The density of states near the Fermi level, density and formation energy of 13 crystals that contain tantalum were calculated with PBEsol, using SIESTA, and are collected in the table. Unlike the other quantities, the mean atomic mass is obtained from the formula rather than from the calculations.

```
crystal        structure  DOS within 0.2 eV of the Fermi level (states/eV per atom)  density (g/cm³)  formation energy (eV/atom)  mean atomic mass (u)
TaSi3Ge3C             Cm                                                      0.437            5.505                       0.375                 61.89
ZrTi2TaSi4            Pm                                                      0.450            6.479                      -0.813                 60.03
TaSnS2          P6_3/mmc                                                      0.288            7.357                      -1.070                 90.94
Ba2ZrTaO6          Fm-3m                                                      0.186            7.590                      -3.422                 64.28
TaNiSi      half-Heusler                                                      0.722           10.056                      -0.376                 89.24
TiTaC              P-3m1                                                      0.875           10.076                      -0.650                 80.28
TaSnPbC             P3m1                                                      0.651           10.183                       0.778                129.72
TaVCN                R3m                                                      0.412           10.867                      -1.040                 64.48
Ta2I                C2/m                                                      0.914           12.976                       0.372                162.93
TaCo2Ru           P4/mmm                                                      1.037           13.205                      -0.224                 99.97
Ta2Ag3            I4/mmm                                                      0.752           13.482                       0.283                137.10
Ta3Ru               Cmcm                                                      0.489           16.270                      -0.245                160.98
Ta4W3                R3m                                                      0.887           17.517                       0.331                182.19
```

- The density ranges from 5.505 g/cm³ for TaSi3Ge3C to 17.517 g/cm³ for Ta4W3.
- Crystals with a higher density tend to have a higher mean atomic mass.
- TaVCN and TaSnS2 run counter to this trend. The density is 10.867 g/cm³ for TaVCN and 7.357 g/cm³ for TaSnS2, whereas the mean atomic mass is 64.48 u and 90.94 u, so that the mean atomic mass of TaVCN is lower despite its higher density.
- Although its atoms are heavier, TaSnS2 is the less dense of the two, because they take up more room, 20.5 Å³ per atom against 9.9 Å³ for TaVCN. As density is the mean atomic mass divided by the volume per atom, this accounts fully for the difference.
- A mean density of 7.347 g/cm³ is found for the 3 crystals that contain silicon, against 11.952 g/cm³ for the rest.